Calculated maximum zone-centre phonon frequency without LO shift, Young's modulus, volume per atom and bulk modulus for crystals that contain oxygen

This table reports the maximum zone-centre phonon frequency without LO shift, Young's modulus, volume per atom and bulk modulus of 20 crystals that contain oxygen, calculated with SevenNet-l3i5 using SevenNet 0.13.0.

<table>
<tr><th>crystal</th><th>max. phonon at Γ, no LO shift (cm⁻¹)</th><th>Young's modulus (GPa)</th><th>volume per atom (Å³)</th><th>bulk modulus (GPa)</th></tr>
<tr><td>Sc3ZnO (Pm-3m)</td><td>350</td><td>96.98</td><td>16.845</td><td>86.25</td></tr>
<tr><td>Na2PbO2 (I4/mmm)</td><td>438</td><td>45.82</td><td>16.321</td><td>30.41</td></tr>
<tr><td>BaCaFe2O6 (P4/mmm)</td><td>471</td><td>144.49</td><td>12.199</td><td>117.68</td></tr>
<tr><td>BaPt4O8 (R-3m)</td><td>539</td><td>83.64</td><td>16.537</td><td>62.79</td></tr>
<tr><td>Zn3CdO4 (Amm2)</td><td>542</td><td>72.67</td><td>14.117</td><td>108.11</td></tr>
<tr><td>Hf2Sn3O10 (R-3m)</td><td>564</td><td>150.27</td><td>11.262</td><td>158.22</td></tr>
<tr><td>Sr2LiAuO4 (P4/mmm)</td><td>571</td><td>110.24</td><td>14.459</td><td>78.15</td></tr>
<tr><td>Li2AlGaO4 (C2/m)</td><td>602</td><td>194.24</td><td>8.768</td><td>135.36</td></tr>
<tr><td>In2CdGeO6 (R3)</td><td>609</td><td>139.60</td><td>12.523</td><td>145.89</td></tr>
<tr><td>InCu7O4 (P2/m)</td><td>616</td><td>26.68</td><td>13.763</td><td>64.06</td></tr>
<tr><td>CaTaNO2 (P4/mmm)</td><td>620</td><td>275.97</td><td>13.083</td><td>201.13</td></tr>
<tr><td>Ba2TiPbO6 (Amm2)</td><td>658</td><td>142.30</td><td>15.264</td><td>90.18</td></tr>
<tr><td>MgZnGe2O6 (R3)</td><td>659</td><td>184.58</td><td>10.224</td><td>160.81</td></tr>
<tr><td>BaTaNO2 (P4mm)</td><td>664</td><td>197.26</td><td>14.467</td><td>124.55</td></tr>
<tr><td>ScAlO3 (R3c)</td><td>683</td><td>245.43</td><td>10.050</td><td>184.91</td></tr>
<tr><td>VGaO4 (Cmmm)</td><td>748</td><td>199.42</td><td>10.291</td><td>174.72</td></tr>
<tr><td>LaScTa2O8 (P2)</td><td>781</td><td>126.25</td><td>13.150</td><td>135.77</td></tr>
<tr><td>CsLiTa2O6 (Fm-3m)</td><td>847</td><td>268.17</td><td>13.338</td><td>184.64</td></tr>
<tr><td>LuY5Ta2O14 (C2/m)</td><td>902</td><td>181.19</td><td>13.356</td><td>140.63</td></tr>
<tr><td>BSbO4 (I4_1/amd)</td><td>915</td><td>286.28</td><td>9.278</td><td>182.22</td></tr>
</table>

There is a general tendency for the bulk modulus to be lower where the volume per atom is larger. An exception is CaTaNO2: its volume per atom (13.083 Å³) is larger than that of Li2AlGaO4 (8.768 Å³), yet its bulk modulus, 201.13 GPa, is higher than that of Li2AlGaO4 (135.36 GPa). The tendency is also broken by CsLiTa2O6 and BaCaFe2O6, since CsLiTa2O6, despite its larger volume per atom (13.338 Å³, compared with 12.199 Å³ for BaCaFe2O6), has a bulk modulus of 184.64 GPa, which is higher than the 117.68 GPa of BaCaFe2O6. Across the table, the volume per atom ranges from 8.768 Å³ for Li2AlGaO4 to 16.845 Å³ for Sc3ZnO.